Computed outward shift of the neighbours, defect formation energy and maximum shift of a host atom of cadmium vacancies

The values in the table were obtained from r2SCAN calculations in VASP 6.6.1 and cover the outward shift of the neighbours, defect formation energy and maximum shift of a host atom of 9 cadmium vacancies.

```
crystal,crystal structure,defect,mean outward shift of neighbours (Å),defect formation energy (eV),max. shift of a host atom (Å)
CaCd3O4,P4/mmm,"Cd vacancy (site 2 of 2), cell of 31 atoms",0.2,4.90,0.18
Cd8SeS7,Cmmm,"Cd vacancy (site 4 of 4), cell of 31 atoms",0.1,3.19,0.13
Zr5CdPb3,P6_3/mcm,"Cd vacancy, cell of 35 atoms",-0.1,0.69,0.16
CdSnAs2,I-42d,"Cd vacancy, cell of 31 atoms",-0.3,2.54,0.32
Cd3Os4Si3,C2/m,"Cd vacancy (next to 4 Cd and 8 Os), cell of 29 atoms",-0.2,0.11,1.11
Cd3Se2S,I-4m2,"Cd vacancy (next to 4 Se), cell of 29 atoms",-0.2,3.92,0.22
HgCdTe2,P3m1,"Cd vacancy, cell of 35 atoms",-0.3,2.51,0.31
MgCdTe2,P3m1,"Cd vacancy, cell of 35 atoms",-0.1,3.21,0.16
Zn2CdS3,P3m1,"Cd vacancy, cell of 23 atoms",-0.2,3.95,0.21
```

A larger outward shift of the neighbours tended to go with a smaller maximum shift of a host atom in this set. The tendency did not hold for the Cd vacancy in Cd3Os4Si3 and the Cd vacancy in HgCdTe2. Although the outward shift of the neighbours of the Cd vacancy in Cd3Os4Si3 was larger (-0.2 Å, compared with -0.3 Å), its maximum shift of a host atom came out larger (1.11 Å, compared with 0.31 Å). In this set, the maximum shift of a host atom was largest for the Cd vacancy in Cd3Os4Si3, with 1.11 Å, and smallest for the Cd vacancy in Cd8SeS7, with 0.13 Å. Each defect was neutral, and its energy was calculated for exchange of atoms with the pure elements.